### Calculated minimum direct gap and effective hole mass of crystals that contain tantalum

For 17 crystals that contain tantalum we calculated the minimum direct gap and effective hole mass with r2SCAN, running VASP, and the results are summarised below. The mean atomic mass column is derived from the formula and is not a result of the runs.

```
crystal        structure  minimum direct gap (eV)  mean atomic mass (u)  hole mass (mₑ)
TaRuAs      half-Heusler                     1.29                 119.0           0.617
TaNbSe5             Pmm2                     0.89                  95.5           0.871
TaPb2BiO6           Amm2                     2.24                  90.0           0.639
Ta2PbBi2O9        I4/mmm                     3.18                  80.8           0.840
ScTaPb2O6           Amm2                     3.32                  73.6           0.616
RbTaN2              R-3m                     2.10                  73.6           0.357
TaBi2SbO8           P2/c                     3.15                  70.7           0.950
LaTaO4              Cmmm                     3.24                  64.0           1.308
Ta2O5               Pmmn                     3.41                  63.1           2.150
Ta2O5               Cmmm                     3.28                  63.1           2.122
TaZn2N3             C2/m                     1.37                  59.0           0.533
Ta2ZnO6         P4_2/mnm                     3.39                  58.1           1.881
YTaO4               P2/c                     4.93                  55.6           1.919
LiTaN2              R-3m                     2.21                  54.0           0.374
Ca2TaN3             C2/m                     1.74                  50.5           0.543
NaTaO3              Pnma                     2.71                  50.4           2.081
Li2TaNbO6           P4/m                     2.85                  38.4           1.712
```

At the top end, Ta2O5 (Pmmn) reaches an effective hole mass of 2.150 mₑ, and at the bottom end RbTaN2 has 0.357 mₑ. Crystals with a larger minimum direct gap tend to have a larger effective hole mass as well. Not every pair fits. ScTaPb2O6 has a minimum direct gap of 3.32 eV and NaTaO3 one of 2.71 eV, yet the effective hole mass of ScTaPb2O6 (0.616 mₑ) is smaller than that of NaTaO3 (2.081 mₑ). ScTaPb2O6 and Ta2O5 (Cmmm) have nearly the same minimum direct gap (3.32 eV and 3.28 eV) but clearly different effective hole masses (0.616 mₑ and 2.122 mₑ). Averaged over the 11 crystals that contain oxygen, the effective hole mass is 1.474 mₑ. For the others it is 0.549 mₑ.